Band gap, ionisation energy and electron affinity for a set of films with (11-20) faces that contain selenium

So far, 9 films with (11-20) faces that contain selenium have been calculated with PBE in PySCF, and their band gap, ionisation energy and electron affinity are listed in the table. All structures come from an earlier relaxation with PBEsol.

| crystal | crystal structure | film | band gap (eV) | ionisation energy (eV) | electron affinity (eV) |
|---|---|---|---|---|---|
| SnPbSe2(11-20) | R-3m | 8.5 Å | 0.82 | 4.5 | 3.686 |
| SnPbTeSe(11-20) | R3m | 8.7 Å | 0.77 | 4.6 | 3.853 |
| ZnCdHgSe3(11-20) | P3m1 | 4.2 Å | 1.81 | 5.7 | 3.858 |
| Cd2SeS(11-20) | – | 8 Å, Se at the surface | 1.94 | 5.9 | 3.939 |
| Sn2TeSe(11-20) | R-3m | 8.7 Å | 0.57 | 4.5 | 3.943 |
| HgCdSe2(11-20) | P3m1 | 6.5 Å | 1.54 | 5.6 | 4.048 |
| GeSnTeSe(11-20) | R3m | 6.3 Å | 0.35 | 4.5 | 4.110 |
| CdHgSeS(11-20) | – | 8 Å, Se at the surface | 1.45 | 5.6 | 4.173 |
| HgSe(11-20) | wurtzite | 6.5 Å | 1.10 | 5.5 | 4.395 |

In this table, ionisation energy and electron affinity show no clear relation to each other. For electron affinity, the range runs from 3.686 eV for SnPbSe2(11-20) up to 4.395 eV for HgSe(11-20).